## Substitution energy and gap between filled and empty levels of point defects in crystals that contain oxygen

In this example, 14 point defects in crystals that contain oxygen are compared. Their substitution energy and gap between filled and empty levels were calculated with PBEsol, using the unnamed plane-wave code.

```
crystal    crystal structure                      defect  substitution energy (eV)  gap between filled and empty levels (eV)
SrBi2O6                P-31m  Ge-doped, cell of 27 atoms                    -0.867                                       0.0
CaSc2O4                 Cmcm   Y-doped, cell of 42 atoms                    -0.517                                       0.0
Sr3SnO                 Pm-3m  Bi-doped, cell of 35 atoms                    -0.126                                       0.0
BaTiO3                  Amm2  Lu-doped, cell of 40 atoms                     0.340                                       0.0
SnSeO4                  Pnma  In-doped, cell of 24 atoms                     1.055                                       0.2
Ba2In2O5                Ima2  Cd-doped, cell of 36 atoms                     2.456                                       0.0
ZrHf2TiO8              P-42m  La-doped, cell of 48 atoms                     2.913                                       0.0
NiO                     R-3m  Te-doped, cell of 28 atoms                     3.136                                       0.0
MgVO3                   Cmcm   N-doped, cell of 40 atoms                     3.149                                       0.1
TaNbO5                    Pm  Cl-doped, cell of 28 atoms                     3.203                                       0.0
SrTiO3                I4/mcm   S-doped, cell of 40 atoms                     4.259                                       1.6
NbVO5                     Cc   N-doped, cell of 28 atoms                     4.924                                       0.4
ZnSiO3                  Imm2   P-doped, cell of 50 atoms                     5.766                                       0.4
LiTaO3                   R3c  Si-doped, cell of 40 atoms                     8.871                                       0.3
```

When the crystals are compared in pairs, the one with the larger gap between filled and empty levels usually also has the higher substitution energy. An exception to this tendency is formed by In-doped SnSeO4 and Cl-doped TaNbO5. The gap between filled and empty levels of In-doped SnSeO4 is larger (0.2 eV against 0.0 eV), yet its substitution energy (1.055 eV) is lower than that of Cl-doped TaNbO5 (3.203 eV). Here the defects carry no charge. Atoms are taken from or given to the pure elements when the energies are calculated.